For 15 crystals of space group Pmm2, the minimum direct gaps were calculated with PBE in Quantum ESPRESSO. The results follow. Prior to the calculations, each structure was relaxed using PBEsol. Mean atomic masses are taken from the formulas, not from the calculations.

<table>
<tr><th>crystal</th><th>mean atomic mass (u)</th><th>minimum direct gap (eV)</th></tr>
<tr><td>Al2GaInN4</td><td>37</td><td>1.813</td></tr>
<tr><td>KLaZr2O6</td><td>46</td><td>3.524</td></tr>
<tr><td>Zr3HfO8</td><td>48</td><td>4.286</td></tr>
<tr><td>Sr2HfTiO6</td><td>50</td><td>2.807</td></tr>
<tr><td>Rb2TaNbO6</td><td>54</td><td>2.977</td></tr>
<tr><td>RbYSO</td><td>56</td><td>1.538</td></tr>
<tr><td>LiHf2InO6</td><td>57</td><td>2.373</td></tr>
<tr><td>Al8BiAs7</td><td>59</td><td>0.630</td></tr>
<tr><td>Ta2O5</td><td>63</td><td>2.763</td></tr>
<tr><td>ScNbPb2O6</td><td>65</td><td>2.393</td></tr>
<tr><td>RbYSeO</td><td>67</td><td>0.866</td></tr>
<tr><td>AlInSbP</td><td>74</td><td>0.307</td></tr>
<tr><td>CaZnAsI</td><td>77</td><td>1.625</td></tr>
<tr><td>Al5GaSb6</td><td>78</td><td>1.076</td></tr>
<tr><td>RbYTeO</td><td>79</td><td>0.223</td></tr>
</table>

At the two ends of the range in minimum direct gap stand Zr3HfO8, with 4.286 eV, and RbYTeO, with 0.223 eV. The mean atomic mass and the minimum direct gap broadly move in opposite directions across the table. An exception is Rb2TaNbO6. With a higher mean atomic mass than Al2GaInN4 (54 u and 37 u), it has the larger minimum direct gap (2.977 eV and 1.813 eV). Averaged over the 3 crystals that contain hafnium, the minimum direct gap is 3.155 eV. The remaining crystals average 1.645 eV. The series RbYSO 1.538 eV, RbYSeO 0.866 eV, RbYTeO 0.223 eV shows a steady decline in minimum direct gap down the group. Whether each of these crystals can be synthesised is not established by such calculations. Some of them exist only on paper.